Values of formation energies were computed with SevenNet-0 in SevenNet 0.13.0 for 16 crystals that contain lanthanum. They are listed below. The mean atomic mass is not a result of the calculations. It follows directly from the chemical formula. The calculations say nothing about whether all of these crystals can be made, and some of them exist only on paper.

```
crystal,formation energy (eV/atom),mean atomic mass (u)
LaPt2 (cubic Laves),-1.089,176.4
LaLuSn6 (P4/mmm),-0.479,128.3
LaInO (P4/nmm),-2.169,89.9
LaCu2 (P6/mmm),-0.231,88.7
NaLaCd4P4 (P2/m),-0.515,73.5
LaIn4Bi3O12 (Pm),-1.691,70.9
LaTaSn2O6 (R-3),-2.322,65.3
LaZrFe4Si4 (C2/m),-0.663,56.6
La3ScO6 (R3),-3.454,55.8
NaLaHfSnO6 (I-4),-2.724,55.5
LaGaO3 (Pnma),-2.715,51.3
LaY2NbO7 (Cmcm),-3.331,47.4
LaTiO3 (P3m1),-2.928,47.0
NaLaZr2O6 (Amm2),-3.128,44.0
LaAlO3 (R3),-3.012,42.8
Ca2LaNbO6 (Pmm2),-2.882,40.8
```

LaCu2 has the highest formation energy (-0.231 eV/atom) and La3ScO6 the lowest (-3.454 eV/atom). For most crystals in the table, a higher formation energy corresponds to a higher mean atomic mass. Ca2LaNbO6 has a higher formation energy than La3ScO6 (-2.882 eV/atom against -3.454 eV/atom), but its mean atomic mass is lower (40.8 u against 55.8 u). For the 11 crystals that contain oxygen, the mean formation energy is -2.760 eV/atom. The rest have a mean of -0.595 eV/atom.